We calculated the net spin moments per atom for 12 crystals that contain chromium, using AM05 in SIESTA 5.4.2, and collected the results in the table that follows. Keep in mind that the mean atomic mass is fixed by the formula and isn't calculated.

\begin{tabular}{lrrr}
\hline
crystal & structure & net moment per atom (μB) & mean atomic mass (u) \\
\hline
KCr2TlF6 & Fm-3m & 0.800 & 46 \\
Sr2CrFeSe6 & Fm-3m & 0.636 & 76 \\
CrInCN & P4/mmm & 0.600 & 48 \\
CrMoN2 & P4/mmm & 0.515 & 44 \\
Rb3CrBr6 & I4/mmm & 0.300 & 79 \\
CrC & rock salt & 0.260 & 32 \\
Cs2CrF6 & Fm-3m & 0.222 & 48 \\
NbCrS2O10 & P4 & 0.185 & 26 \\
MnCrP8 & C2 & 0.123 & 35 \\
CrNi3 & Pmmn & 0.001 & 57 \\
CrNi6Mo & P2\_1/m & 0.000 & 63 \\
Ta2NbV2CrC4 & Pm & 0.000 & 66 \\
\hline
\end{tabular}

If you try to line up the net spin moments per atom against the mean atomic masses, no clear pattern comes out for these crystals. Keep in mind that the calculations say nothing about whether each crystal can be made, and some of these exist only on paper.